The table lists the c-axis phonon-limited resistivity at 300 K, Drude plasma energy and density of 11 crystals of space group P4/nmm that contain ruthenium. All values were calculated with PBEsol in the unnamed code.

```
crystal  c-axis phonon-limited resistivity at 300 K (μΩ cm)  Drude plasma energy (eV)  density (g/cm³)
LaGaRu                                                 54.2                      2.56            7.765
PdRu                                                   16.4                      7.20           12.348
TaRuGe                                                 37.9                      4.30           12.570
LaRuSi                                                 35.6                      3.58            7.142
RhRu                                                    9.6                      9.00           12.616
IrRu                                                    8.3                      9.57           17.778
NiRu                                                   12.2                      6.95           11.092
LaRuC                                                  68.5                      3.53            7.416
RuSiGe                                                 21.7                      3.43            7.448
PtRu                                                   13.9                      7.52           17.355
TiRuGe                                                 42.3                      3.26            7.793
```

The highest Drude plasma energy belongs to IrRu. The lowest Drude plasma energy belongs to LaGaRu. In most cases, the crystal with the higher Drude plasma energy has the lower c-axis phonon-limited resistivity at 300 K. TaRuGe and RuSiGe form an exception. TaRuGe has the higher Drude plasma energy of the two, with 4.30 eV against 3.43 eV. Its c-axis phonon-limited resistivity at 300 K, however, is higher, with 37.9 μΩ cm against 21.7 μΩ cm. Likewise, LaRuC has a higher Drude plasma energy than TiRuGe, with 3.53 eV against 3.26 eV. Despite this, the c-axis phonon-limited resistivity at 300 K of LaRuC is higher than that of TiRuGe, with 68.5 μΩ cm against 42.3 μΩ cm. 3 crystals in the table contain lanthanum. Their mean Drude plasma energy is 3.22 eV. The mean for the other crystals is 6.40 eV. The Drude plasma energy is almost equal for LaRuSi (3.58 eV) and LaRuC (3.53 eV). The c-axis phonon-limited resistivity at 300 K is not. It is 35.6 μΩ cm for LaRuSi and 68.5 μΩ cm for LaRuC.